Listed here are 6 point defects in crystals that contain selenium with their defect formation energy and maximum atomic spin moment, as calculated with PBE+D3(BJ) in GPAW 26.7.0.

```
crystal   crystal structure                                                                                     defect  defect formation energy (eV)  max. spin moment of an atom (μB)
VMoSe2S2               P3m1                                                               Mo vacancy, cell of 23 atoms                          5.79                             0.677
VWMo2Se8              P-6m2                                                               Mo vacancy, cell of 35 atoms                          5.49                             0.773
GaSe                    R3m  Se-on-Ga antisite (site 2 of 2), −1% biaxial strain in the (0001) plane, cell of 28 atoms                          4.00                             0.179
VWSe2S2               P-6m2                                                               Se vacancy, cell of 23 atoms                          2.89                             0.654
NbVSe4                P-6m2                                                 Se vacancy (next to 3 V), cell of 23 atoms                          2.08                             0.000
VSe2              CdI2 type                                                               Se vacancy, cell of 23 atoms                          1.26                             0.525
```

I see a general tendency for the maximum atomic spin moment to be larger in crystals whose defect formation energy is higher. The Mo vacancy in VMoSe2S2 has a higher defect formation energy than the Mo vacancy in VWMo2Se8 (5.79 eV against 5.49 eV), yet its maximum atomic spin moment is smaller: 0.677 μB against 0.773 μB. No crystal here exceeds the defect formation energy of the Mo vacancy in VMoSe2S2, which is 5.79 eV, and none falls below that of the Se vacancy in VSe2, which is 1.26 eV.

Each defect is neutral, and its energy is given for exchange of atoms with the pure elements.